## Results for crystals that contain phosphorus: minimum direct gaps

Below are 14 crystals that contain phosphorus. Their minimum direct gaps come from calculations with TASK, run in GPAW 26.7.0. A different method, r2SCAN, was used to relax the structures first. The mean atomic mass is not a calculated result. It follows directly from the formula of each crystal.

| crystal | mean atomic mass (u) | minimum direct gap (eV) |
|---|---|---|
| Li3P (P6_3/mmc) | 12.9 | 3.202 |
| B2AsP (P-4m2) | 31.9 | 1.581 |
| Al3AsP2 (Imm2) | 36.3 | 2.496 |
| Al2AsP (P3m1) | 40.0 | 3.244 |
| ZnP2 (P2_1/c) | 42.4 | 1.344 |
| Al4Cu2AsPSe4 (C222) | 54.7 | 1.741 |
| Sr3P4 (Fdd2) | 55.3 | 1.579 |
| Ga2AsP (P3m1) | 61.3 | 1.728 |
| Ga4SbP3 (P-43m) | 61.7 | 1.323 |
| InP (wurtzite) | 72.9 | 1.846 |
| In4AsP3 (P-43m) | 78.4 | 1.446 |
| In3AsP2 (Imm2) | 80.2 | 1.334 |
| In2AsP (P3m1) | 83.9 | 1.141 |
| In4Cu2AsPSe4 (C222) | 84.0 | 0.376 |

The minimum direct gap is largest for Al2AsP (3.244 eV) and smallest for In4Cu2AsPSe4 (0.376 eV). For most crystals here, the mean atomic mass and the minimum direct gap change in opposite directions. A higher mean atomic mass usually comes with a smaller minimum direct gap. Not every pair fits. Compare InP (mean atomic mass 72.9 u, minimum direct gap 1.846 eV) with ZnP2 (mean atomic mass 42.4 u, minimum direct gap 1.344 eV). The mean atomic mass is higher for InP, and yet the minimum direct gap is larger.